For 20 crystals of space group P4/mmm, the density and formation energy were calculated with PBEsol, using VASP. The values are given in the table below. It should be noted that the mean atomic mass is taken from the formula rather than from the calculations.

| crystal | density (g/cm³) | mean atomic mass (u) | formation energy (eV/atom) |
|---|---|---|---|
| Na2CaZnF6 | 3.0 | 26.5 | −2.837 |
| Sr2NbInO6 | 5.8 | 47.9 | −2.638 |
| BaSr2Ge3O9 | 6.6 | 45.0 | −2.323 |
| TiAl2PbO6 | 6.8 | 40.5 | −2.310 |
| BaCaSn2O6 | 6.3 | 51.1 | −2.251 |
| Mg2TiGeO6 | 4.2 | 26.5 | −2.222 |
| Ba2LaAu3O6 | 8.7 | 91.7 | −1.615 |
| KSn2BiO6 | 7.2 | 58.1 | −1.579 |
| RbKSb2O6 | 6.0 | 46.4 | −1.571 |
| BiHF2 | 4.7 | 62.0 | −1.363 |
| LaGa5Co | 7.2 | 78.1 | −0.457 |
| AuPd2Sn | 13.3 | 132.1 | −0.390 |
| CdPd5Se | 10.7 | 103.4 | −0.293 |
| Ta2NbMo3 | 12.6 | 123.8 | −0.173 |
| Fe2PtIr | 15.9 | 124.7 | −0.123 |
| Ta3Ru5W2 | 15.5 | 141.6 | −0.087 |
| InCuAgAu | 12.2 | 120.8 | −0.051 |
| V13Cu3 | 7.0 | 53.3 | 0.079 |
| Mg4GeC | 2.9 | 30.3 | 0.115 |
| CoCuAg2 | 10.1 | 84.6 | 0.297 |

A higher mean atomic mass tends to go with a higher density in this table. This does not hold for BiHF2 and TiAl2PbO6. The mean atomic mass of BiHF2 is higher (62.0 u against 40.5 u), but its density is lower (4.7 g/cm³ against 6.8 g/cm³).

Because density is the mean atomic mass divided by the volume per atom, the smaller density of BiHF2 relative to TiAl2PbO6 is explained by the room its atoms take up. Its volume per atom is 21.85 Å³, compared with 9.95 Å³ for TiAl2PbO6, which more than offsets its heavier atoms. A mean density of 4.6 g/cm³ is found for the 3 crystals that contain germanium, compared with 9.0 g/cm³ for the rest.